# The density and maximum atomic spin moment of crystals of three elements

The table below collects the density and maximum atomic spin moment of 16 crystals of three elements, all of which were calculated with r2SCAN in VASP 6.6.1.

| crystal | density (g/cm³) | max. spin moment of an atom (μB) |
|---|---|---|
| ZrMnO3 (R3c) | 5.313 | 4.5 |
| Fe3SO6 (R3) | 4.110 | 3.8 |
| Mn2ZnO4 (I4_1/a) | 5.292 | 3.7 |
| RbFeCl3 (P6_3/mmc) | 3.206 | 3.6 |
| Mn3GaCo4 (P4/mmm) | 8.528 | 3.1 |
| Fe3Co2Pt (P-3m1) | 10.711 | 3.1 |
| MnCdO3 (I4/mcm) | 6.961 | 2.8 |
| PrLuSn6 (P4/mmm) | 8.223 | 2.2 |
| CoNi6Pt (Pmm2) | 11.190 | 2.1 |
| HfVO4 (P4/mmm) | 8.323 | 1.1 |
| TiVO4 (P2_1/c) | 4.448 | 1.0 |
| Ti3VO8 (Cmmm) | 4.338 | 1.0 |
| Cu2SiO4 (I-42m) | 4.551 | 0.7 |
| Zn3Cu2O5 (Imm2) | 5.742 | 0.6 |
| Al2Ni5Pt (I4/mmm) | 9.613 | 0.4 |
| AlNiCu3 (Cm) | 7.697 | 0.4 |

The maximum atomic spin moment offers little guidance as to the density here, since the two show no clear connection across the table. The 3 crystals that contain copper have a mean maximum atomic spin moment of 0.6 μB, while the remaining ones have a mean of 2.5 μB.